# Maximum atomic spin moment and Fermi velocity of crystals that contain ruthenium

The table lists the maximum atomic spin moment and Fermi velocity of 12 crystals that contain ruthenium, calculated with PBE in FLEUR. All calculations use crystal structures relaxed previously with PBEsol.

| crystal | max. spin moment of an atom (μB) | mean Fermi velocity (×10⁵ m/s) |
|---|---|---|
| CoNiRu2 (P2/m) | 1.15 | 3.647 |
| Co2IrRu (P4/mmm) | 0.80 | 4.090 |
| CoPtRhRu (P4mm) | 1.33 | 3.586 |
| CrRu2Si (Heusler) | 2.01 | 1.227 |
| AlCoNiRu (F-43m) | 1.03 | 1.974 |
| CoNiRu (I4mm) | 0.93 | 3.008 |
| Co2NiRu (P3m1) | 1.71 | 2.830 |
| Fe2CoRu (P4/mmm) | 2.61 | 2.460 |
| Co2CuRu (Imm2) | 1.42 | 2.211 |
| CoCuPtRu (P4mm) | 0.00 | 2.965 |
| FeNiRu2 (C2/m) | 2.10 | 3.518 |
| GaNi2Ru (Heusler) | 0.57 | 1.563 |

Here the Fermi velocity shows no consistent relation to the maximum atomic spin moment. The largest maximum atomic spin moment in the table belongs to Fe2CoRu, at 2.61 μB, and the smallest to CoCuPtRu, at 0.00 μB.